**Computed formation energy and mean nearest-neighbour distance of selected crystals that contain caesium**

The following entries cover 12 crystals that contain caesium. Their formation energy and mean nearest-neighbour distance are calculated values, obtained with PET-OMAD-S in UPET. Unlike the other columns, the mean atomic mass comes from the formula rather than from the calculations.

```
crystal              structure  mean atomic mass (u)  formation energy (eV/atom)  mean nearest-neighbour distance (Å)
Cs3KBr4                  Pm-3m                    95                      -1.859                                 3.54
Cs6BrCl5                  Cmmm                    88                      -1.976                                 3.53
CsRb3Br4                 Pm-3m                    89                      -1.848                                 3.47
CsYTe2                    R-3m                   119                      -1.410                                 3.24
CsCaI3                    Pnma                   111                      -1.764                                 3.22
CsPbBr2Cl               P4/mmm                   107                      -1.439                                 3.11
Cs2AgBiI4Br2            I4/mmm                   125                      -1.076                                 3.10
Cs3KH4                   Pm-3m                    55                      -0.185                                 3.06
Cs2SnI3Br3                Fmm2                   112                      -1.230                                 3.00
CsSnCl3       cubic perovskite                    72                      -1.484                                 2.98
Cs2AgBiBr6              P4/mmm                   106                      -1.192                                 2.97
Cs2TaNbS6                Fm-3m                    73                      -1.067                                 2.63
```

Of the crystals listed, Cs3KBr4 has the largest mean nearest-neighbour distance, at 3.54 Å, and Cs2TaNbS6 the smallest, at 2.63 Å. There is a general tendency for the mean nearest-neighbour distance to be smaller in crystals with a higher formation energy. Compared with CsSnCl3, Cs2AgBiI4Br2 has the higher formation energy (-1.076 eV/atom against -1.484 eV/atom) and yet the larger mean nearest-neighbour distance (3.10 Å against 2.98 Å). A further exception is found in Cs3KH4 and Cs2AgBiBr6. Although the formation energy of Cs3KH4 is higher, at -0.185 eV/atom compared with -1.192 eV/atom, its mean nearest-neighbour distance (3.06 Å) is larger than that of Cs2AgBiBr6 (2.97 Å).

It should be borne in mind that calculations of this sort cannot establish whether all of these crystals can be made. Some exist only on paper.